## Values of maximum shift of a host atom and outward shift of the neighbours for point defects in crystals that contain sulfur

We calculated maximum shift of a host atom and outward shift of the neighbours for 12 point defects in crystals that contain sulfur. The method was SevenNet-0+D3(BJ) and the program was SevenNet. The results are collected in the table below.

| crystal | crystal structure | defect | max. shift of a host atom (Å) | mean outward shift of neighbours (Å) |
|---|---|---|---|---|
| W2Se3S | P3m1 | S vacancy, cell of 23 atoms | 0.11 | -0.088 |
| Ga3InSe3S | P3m1 | Ga vacancy (site 1 of 3), cell of 31 atoms | 1.08 | -0.585 |
| Bi2Sb2Se3S3 | R3m | Se vacancy (site 2 of 3), cell of 29 atoms | 0.24 | -0.101 |
| Ga4Se3S | P3m1 | Se-on-S antisite (site 1 of 2), cell of 48 atoms | 0.07 | 0.054 |
| Zn3SeS2 | I-4m2 | Se vacancy, −1.5% biaxial strain in the (001) plane, cell of 29 atoms | 0.55 | -0.137 |
| BiSbS3 | Cm | Sb vacancy (5-fold site), cell of 29 atoms | 0.83 | 0.123 |
| Bi2SO2 | I4/mmm | Bi vacancy, cell of 24 atoms | 0.18 | 0.126 |
| Hf2PtS6 | P-3m1 | Hf-on-Pt antisite, cell of 36 atoms | 0.13 | 0.126 |
| W4Te3S5 | Pm | Te vacancy (site 1 of 3), cell of 23 atoms | 0.20 | -0.002 |
| MoS2 | P6_3/mmc | S vacancy, cell of 23 atoms | 0.07 | -0.033 |
| Bi4Te3S3 | P2/m | S-on-Te antisite (3-fold site), cell of 30 atoms | 0.08 | -0.039 |
| SnSeS | P6_3mc | Sn vacancy, cell of 23 atoms | 1.12 | -0.015 |

Of the crystals in the table, 6 contain selenium. These have a mean outward shift of the neighbours of -0.145 Å. The other crystals have a mean of 0.050 Å. The maximum shift of a host atom and the outward shift of the neighbours show no clear relation in this table.